This exercise uses 7 crystals with the zinc-blende structure. Their density and lattice parameter a come from calculations with PBE+TS in VASP 6.6.1. Note the mean atomic mass column. It is taken from the formula, not from the calculations.

```
crystal  density (g/cm³)  a (Å)  mean atomic mass (u)
HgTe                 7.8   6.55                 164.1
HgSe                 7.8   6.18                 139.8
InAs                 5.5   6.12                  94.9
HgS                  7.4   5.93                 116.3
GaAs                 5.1   5.72                  72.3
BeTe                 5.1   5.64                  68.3
BN                   3.5   3.60                  12.4
```

HgTe has the largest lattice parameter a in the table, 6.55 Å. The smallest lattice parameter a belongs to BN, with 3.60 Å. There is a trend. A larger lattice parameter a tends to go with a higher mean atomic mass. Compare InAs and HgS. The lattice parameter a is larger for InAs, 6.12 Å against 5.93 Å. Still, the mean atomic mass of InAs is lower, 94.9 u against 116.3 u. Split the table in two. The 3 crystals that contain mercury have a mean lattice parameter a of 6.22 Å. The rest have 5.27 Å. Going down the group in HgS 5.93 Å, HgSe 6.18 Å, HgTe 6.55 Å, the lattice parameter a rises step by step.